# Crystals that contain arsenic: band gaps

Calculated data: band gaps of 12 crystals that contain arsenic. Method: rSCAN. Program: GPAW. Before these calculations, all structures had been relaxed with HSE06. The column for mean atomic mass is not computed. It is taken from the chemical formula.

| crystal | mean atomic mass (u) | band gap (eV) |
|---|---|---|
| LaAs2 (P2_1/c) | 96.25 | 0.3 |
| Ba2Ca2BiAsS (I4mm) | 95.83 | 0.7 |
| In2CdSiAs4 (I-42m) | 83.73 | 0.6 |
| GaInCdSiAs4 (I-4) | 78.09 | 0.7 |
| Ga2CdSiAs4 (I-42m) | 72.45 | 0.8 |
| SrSiAs2 (I-42d) | 66.39 | 1.2 |
| CaSiAs2 (I-42d) | 54.50 | 1.2 |
| MgSiAs2 (I-42d) | 50.56 | 1.5 |
| InAsO3 (R3m) | 47.55 | 3.3 |
| YAsO3 (R3m) | 42.36 | 4.6 |
| GaAsO3 (R3m) | 38.53 | 3.1 |
| InAsF6 (R-3) | 37.97 | 4.5 |

Band gap ranges from 0.3 eV for LaAs2 to 4.6 eV for YAsO3. The band gap mostly runs against the mean atomic mass. A higher mean atomic mass tends to mean a smaller band gap. An example that breaks the trend is Ba2Ca2BiAsS, whose mean atomic mass of 95.83 u is higher than the 83.73 u of In2CdSiAs4, but whose band gap of 0.7 eV is larger than the 0.6 eV of In2CdSiAs4. Mean band gap: 3.7 eV for the 3 crystals that contain oxygen, 1.3 eV for the rest.